Set out below are the band gap, density of states near the Fermi level and density of 10 crystals that contain strontium. Every value was calculated with GPAW, using r2SCAN.

```
crystal         structure  band gap (eV)  DOS within 0.2 eV of the Fermi level (states/eV per atom)  density (g/cm³)
SrAl4              I4/mmm          0.000                                                        0.2            2.917
SrCaRu2O6            Imm2          0.000                                                        0.3            5.997
SrAg2Ge2           I4/mmm          0.000                                                        0.3            6.927
SrPd2As2           I4/mmm          0.000                                                        0.4            7.482
Sr2Pd4SbAs2P         P4mm          0.000                                                        0.4            7.374
Sr2PdSe3             Immm          0.000                                                        0.4            5.261
SrFe2P2            I4/mmm          0.000                                                        0.5            5.267
SrIn            CsCl type          0.000                                                        0.5            5.045
SrRh2         cubic Laves          0.000                                                        1.0            8.468
Rb3Sr          Cu3Au type          0.000                                                        1.0            1.750
```

The density is highest for SrRh2, with 8.468 g/cm³, and lowest for Rb3Sr, with 1.750 g/cm³. Knowing the density of states near the Fermi level of a crystal in this set would tell one little about its density.